Crystals of three elements: calculated elastic constant C33 and band gap

The table below lists the elastic constant C33 and band gap of 6 crystals of three elements, all calculated with LDA in VASP 6.6.1.

\begin{tabular}{lrr}
\hline
crystal & C33 (GPa) & band gap (eV) \\
\hline
Pb2SeS (P4/mmm) & 156 & 0.000 \\
BaCa2As2 (P-3m1) & 54 & 1.272 \\
Ga3As2N (P3m1) & 194 & 0.000 \\
MgZnTe2 (R3m) & 81 & 1.317 \\
Al2PN (P3m1) & 260 & 0.000 \\
CaBe2As2 (P-3m1) & 156 & 0.510 \\
\hline
\end{tabular}

Sorting the crystals by band gap reveals a general tendency for the elastic constant C33 to be lower where the band gap is larger. The trend does not hold for every pair. For MgZnTe2 the band gap is 1.317 eV, larger than the 1.272 eV of BaCa2As2, but the elastic constant C33 of MgZnTe2 is 81 GPa, which is higher than the 54 GPa found for BaCa2As2.

Band gaps calculated with LDA are usually smaller than the measured ones.